This table covers ionisation energy, electron affinity and minimum direct gap for 16 films with (11-20) faces. The numbers come from calculations. They were run in SIESTA with LDA. A separate method was used for the structures. They were relaxed with r2SCAN first.

```
crystal             crystal structure              film  ionisation energy (eV)  electron affinity (eV)  minimum direct gap (eV)
Al3Ga2As5(11-20)                  R3m             6.0 Å                    5.36                     5.0                      0.5
Ga2InB2Sb5(11-20)                 R3m             8.2 Å                    4.72                     4.4                      0.5
Zr2HfS6(11-20)                  P-3m1             4.7 Å                    5.25                     5.0                      0.5
AlGaPN(11-20)                    P3m1             7.0 Å                    5.37                     4.2                      1.2
GaP(11-20)                   wurtzite             5.7 Å                    5.73                     4.7                      1.4
Al2PN(11-20)                     P3m1             6.9 Å                    5.29                     3.8                      1.5
YH2Cl(11-20)                   P6/mmm             7.6 Å                    5.28                     3.8                      1.5
SiGe(11-20)                  wurtzite  11.9 Å, H-capped                    4.55                     3.4                      1.5
AlGaSbAs(11-20)                  P3m1             4.2 Å                    5.39                     3.8                      1.7
InGaZnO4(11-20)                   R3m             6.6 Å                    6.61                     5.0                      1.7
Ga2In3As5(11-20)                  R3m             4.2 Å                    5.32                     3.7                      1.8
Ga2In3As3P2(11-20)                R3m             4.1 Å                    5.42                     3.7                      1.9
Al5SbAs3P(11-20)                  R3m             4.0 Å                    5.65                     3.7                      2.0
MgHgTe2(11-20)                    R3m             4.6 Å                    5.70                     3.5                      2.2
ScInO3(11-20)                     R3m             6.8 Å                    6.35                     4.0                      2.5
PbClF(11-20)                 P6_3/mmc             8.5 Å                    6.81                     3.0                      3.8
```

The electron affinity and the minimum direct gap tend to move in opposite directions. A larger electron affinity usually comes with a smaller minimum direct gap. ScInO3(11-20) and SiGe(11-20) break this trend. ScInO3(11-20) has the larger electron affinity of the two, 4.0 eV against 3.4 eV. Yet its minimum direct gap is larger: 2.5 eV against 1.5 eV. A further exception follows. For InGaZnO4(11-20), the electron affinity is 5.0 eV. For AlGaPN(11-20), it is 4.2 eV. So InGaZnO4(11-20) has the larger electron affinity. But the minimum direct gap of InGaZnO4(11-20) is larger, at 1.7 eV against 1.2 eV for AlGaPN(11-20).